# Crystals that contain germanium, calculated transverse speed of sound, longitudinal speed of sound and Poisson's ratio

Below are transverse speed of sound, longitudinal speed of sound and Poisson's ratio of 12 crystals that contain germanium. We calculated them with MACE at the MACE-MPA-0 level.

| crystal | transverse speed of sound (km/s) | longitudinal speed of sound (km/s) | Poisson's ratio |
|---|---|---|---|
| TiSiGe2O8 (Pmmn) | 5.2 | 8.91 | 0.2379 |
| TiNbSiGeO8 (I-4m2) | 3.9 | 7.83 | 0.3305 |
| WSiGe (Ibam) | 3.9 | 6.43 | 0.2166 |
| ZrGeO4 (R-3m) | 3.4 | 7.11 | 0.3487 |
| TiSi2GeO8 (C2) | 3.3 | 4.62 | 0.0080 |
| Cu4SiGeSn2O12 (R3) | 3.0 | 6.46 | 0.3644 |
| InCo4Ge3 (R3) | 2.6 | 4.99 | 0.3095 |
| Zr2Ni2SiGe3 (Pm) | 2.5 | 4.98 | 0.3326 |
| Ni4SiGe3 (I4mm) | 2.3 | 5.05 | 0.3624 |
| Ge3SnTe4 (C2/m) | 2.1 | 3.63 | 0.2453 |
| Ge2SnPb (R3m) | 1.5 | 2.94 | 0.3259 |
| Zr3Ge4Sn (P-43m) | 0.9 | 3.50 | 0.4653 |

The highest transverse speed of sound in the table belongs to TiSiGe2O8, at 5.2 km/s. The lowest belongs to Zr3Ge4Sn, at 0.9 km/s. In this table, longitudinal speed of sound and transverse speed of sound tend to rise together.

Ni4SiGe3 and TiSi2GeO8 go against this tendency. Ni4SiGe3 has the higher longitudinal speed of sound (5.05 km/s against 4.62 km/s), but its transverse speed of sound is lower (2.3 km/s against 3.3 km/s). The 3 crystals that contain titanium have a mean transverse speed of sound of 4.1 km/s. The others average 2.5 km/s.